## Table of elastic constant C33 and transverse speed of sound for crystals that contain aluminium

This table covers 20 crystals that contain aluminium. It gives their elastic constant C33 and transverse speed of sound, calculated with PET-MAD-S 1.6. The program was UPET. Unlike the other columns, the mean atomic mass follows from the formula.

```
crystal      structure  mean atomic mass (u)  C33 (GPa)  transverse speed of sound (km/s)
HfAlN2F          P-6m2                  50.5      646.6                               3.1
YAl4N5            R-3m                  26.7      560.3                               5.7
Sc2AlGa3N6        P3m1                  34.2      511.6                               4.9
TiAlIrRu          P4mm                  92.0      394.0                               3.2
AlN           wurtzite                  20.5      358.0                               6.2
Al5InN6         P4/mmm                  27.8      355.7                               5.8
Al3Ga3AsN5        P3m1                  36.3      333.2                               4.1
AlInB2P4           R3m                  35.9      251.6                               3.9
Al6Ru              R-3                  37.6      204.9                               4.4
Y3Al2InN6         P3m1                  43.3      204.1                               3.1
AlGa2As2N         P3m1                  55.0      203.1                               2.9
Al2AsP            P3m1                  40.0      160.8                               3.8
Al4SbAs2P         P3m1                  51.3      143.6                               3.2
AlGa7Sb4As4       P3m1                  81.4      127.6                               2.6
Al2SbAs            R3m                  62.7      118.2                               2.8
CaAl4PbSe8        P422                  70.5      105.0                               2.1
Al3In3Sb4P2       P3m1                  81.2      101.5                               2.3
LiAl2AgS4          I-4                  37.1       71.7                               2.7
AlPO4              I-4                  20.3       63.1                               3.4
NaAlTe2          I-42d                  76.3       20.3                               1.5
```

The elastic constant C33 ranges from 20.3 GPa for NaAlTe2 to 646.6 GPa for HfAlN2F. As a rule, the transverse speed of sound is higher where the elastic constant C33 is higher. The rule is not strict.

An exception: HfAlN2F has a higher elastic constant C33 than Al6Ru (646.6 GPa against 204.9 GPa). Its transverse speed of sound is lower all the same (3.1 km/s against 4.4 km/s). The mean elastic constant C33 is 396.6 GPa for the 8 crystals that contain nitrogen, and 146.9 GPa for the rest.

These calculations do not show whether all of these crystals can be made. Some exist only on paper.